This table gives calculated values of the shear modulus, maximum zone-centre phonon frequency without LO shift and density for 19 crystals of four elements, with every calculation done in LAMMPS 22 Jul 2025 at the Stillinger-Weber level.

| crystal | structure | shear modulus (GPa) | max. phonon at Γ, no LO shift (cm⁻¹) | density (g/cm³) |
|---|---|---|---|---|
| Cd2HgSeS2 | Cm | 32 | 364.9 | 6.08 |
| ZnCd7Te4S4 | R3m | 25 | 433.9 | 5.49 |
| Cd2Hg6Se3S5 | P3m1 | 25 | 358.1 | 7.26 |
| Cd4Te2SeS | P-42m | 25 | 339.5 | 5.66 |
| Cd2HgTe2S | Imm2 | 21 | 342.6 | 6.43 |
| Cd3HgTe2S2 | P3m1 | 24 | 348.9 | 6.12 |
| Cd5HgTeSe5 | P3m1 | 26 | 254.2 | 6.19 |
| Zn5Hg2Te6Se | Imm2 | 20 | 300.3 | 6.45 |
| Cd2Hg2Te3S | Pm | 18 | 328.9 | 6.89 |
| Zn4CdTe4S | Imm2 | 24 | 415.9 | 5.53 |
| Hg4TeSeS2 | Cm | 19 | 334.0 | 8.02 |
| ZnCd4Se3S2 | Imm2 | 35 | 415.3 | 5.32 |
| Zn4TeSe2S | P-42m | 33 | 411.6 | 5.10 |
| Zn3Hg3TeS5 | P3m1 | 29 | 441.5 | 6.33 |
| Cd6TeSe2S3 | P3m1 | 32 | 364.2 | 5.38 |
| Zn5CdSe3S3 | P3m1 | 35 | 438.9 | 4.82 |
| Zn2Cd3Hg3Se8 | Cmm2 | 26 | 294.9 | 6.65 |
| Zn5Hg2SeS6 | R3m | 26 | 457.9 | 5.49 |
| ZnCd6Te6Se | Cm | 21 | 257.5 | 5.84 |

Crystals with a higher shear modulus tend to have a lower density, although this is a general tendency and not a strict rule. Zn2Cd3Hg3Se8 does not follow this trend, however: its shear modulus is higher than that of ZnCd6Te6Se (26 GPa against 21 GPa), yet its density, 6.65 g/cm³, is higher than the 5.84 g/cm³ of ZnCd6Te6Se. Among the 11 crystals that contain mercury, the density averages 6.54 g/cm³, whereas the other crystals average 5.39 g/cm³.